Table of maximum zone-centre phonon frequency without LO shift, volume per atom and electronic permittivity for crystals that contain barium

The table below lists the maximum zone-centre phonon frequency without LO shift, volume per atom and electronic permittivity of 6 crystals that contain barium, all calculated with PBEsol in VASP.

```
crystal    structure  max. phonon at Γ, no LO shift (cm⁻¹)  volume per atom (Å³)  electronic relative permittivity
BaTiSO2         Pmm2                                 757.5                17.393                               6.7
BaCuSeF       P4/nmm                                 272.1                19.634                               6.3
Ba2TiPbO6       P4mm                                 708.3                14.357                               5.8
KBa2BrO6       Fm-3m                                 681.9                14.802                               3.9
BaZnFeH6       F-43m                                1721.3                10.134                               8.5
Ba2CaWO6        I4/m                                 814.6                14.603                               4.6
```

If you plot the maximum zone-centre phonon frequency without LO shift against the volume per atom, most points follow a falling trend, so a larger volume per atom usually means a lower maximum zone-centre phonon frequency without LO shift. Contrary to this tendency, BaTiSO2 has a larger volume per atom than Ba2TiPbO6 (17.393 Å³ against 14.357 Å³), while its maximum zone-centre phonon frequency without LO shift is higher (757.5 cm⁻¹ against 708.3 cm⁻¹).